Table of mean nearest-neighbour distances for crystals of three elements

The mean nearest-neighbour distances of 14 crystals of three elements are given below. These values come from calculations with PBEsol in the unnamed plane-wave code. One column is not a calculated result. The mean atomic mass follows from the formula of each crystal.

| crystal | structure | mean nearest-neighbour distance (Å) | mean atomic mass (u) |
|---|---|---|---|
| Mg3CdO4 | Pm | 1.99 | 31 |
| NbVO4 | I-4m2 | 1.97 | 35 |
| ZrTi3N4 | I4/mmm | 2.13 | 36 |
| Zr3HfO8 | Pmmm | 2.19 | 48 |
| Ge2SnC3 | Cm | 2.00 | 50 |
| NiMo3B3 | Cmcm | 2.08 | 54 |
| Mn4SiGe3 | R3 | 2.33 | 58 |
| Sr3SiO | Pnma | 2.66 | 61 |
| BaMn2P2 | I4/mmm | 2.45 | 62 |
| ZrTa6C7 | Immm | 2.22 | 90 |
| Au2PCl | R3m | 2.33 | 115 |
| Si3Sn2Pb3 | P3m1 | 2.73 | 118 |
| Au4BrCl3 | Imm2 | 2.31 | 122 |
| BaNaBi | P-62m | 3.39 | 123 |

The largest mean nearest-neighbour distance in the table belongs to BaNaBi, at 3.39 Å. The smallest belongs to NbVO4, at 1.97 Å. A tendency appears when we sort by the mean atomic mass. As the mean atomic mass becomes higher, the mean nearest-neighbour distance mostly becomes larger. Au4BrCl3 and Sr3SiO run against this tendency. Although Au4BrCl3 has the higher mean atomic mass (122 u, compared with 61 u for Sr3SiO), its mean nearest-neighbour distance of 2.31 Å is smaller than the 2.66 Å of Sr3SiO.